# Crystals that contain aluminium: mean nearest-neighbour distance and density

For 11 crystals that contain aluminium, the table gives the mean nearest-neighbour distance and density. These are calculated values, obtained with r2SCAN in VASP. The mean atomic mass column is read off the formula of each crystal and was not calculated.

| crystal | mean atomic mass (u) | mean nearest-neighbour distance (Å) | density (g/cm³) |
|---|---|---|---|
| AlB5Sb2N4 (Cm) | 31.72 | 1.6284 | 3.77 |
| LaYAl2O6 (Pmma) | 37.78 | 1.9823 | 5.97 |
| YSc2AlO6 (R3) | 30.18 | 1.9863 | 4.45 |
| TaAlN2 (P-3m1) | 58.99 | 2.0834 | 10.18 |
| Al3InN4 (Pm-3m) | 31.47 | 2.1244 | 5.45 |
| AlInFe2Co4 (P4/nmm) | 61.15 | 2.4964 | 8.32 |
| Al4AsP3 (Pm-3m) | 34.47 | 2.5493 | 3.45 |
| Ti2AlW (P4_2/mmc) | 76.64 | 2.5595 | 7.96 |
| Al5GaSb5As (Pmm2) | 74.03 | 2.6034 | 4.35 |
| NbAl3 (I4/mmm) | 43.46 | 2.7088 | 4.59 |
| AlGa2InSb4 (P222) | 96.04 | 2.8592 | 6.49 |

On the whole, the mean nearest-neighbour distance is larger where the mean atomic mass is higher, although this is a tendency and not a strict rule. LaYAl2O6 and Al3InN4 go against the tendency. Although the mean atomic mass of LaYAl2O6 is higher (37.78 u versus 31.47 u), its mean nearest-neighbour distance is smaller than that of Al3InN4 (1.9823 Å versus 2.1244 Å).

The mean nearest-neighbour distance ranges from 1.6284 Å for AlB5Sb2N4 up to 2.8592 Å for AlGa2InSb4. A similar mean atomic mass does not guarantee a similar mean nearest-neighbour distance. AlB5Sb2N4 has 31.72 u and Al3InN4 has 31.47 u, but their mean nearest-neighbour distances are 1.6284 Å and 2.1244 Å.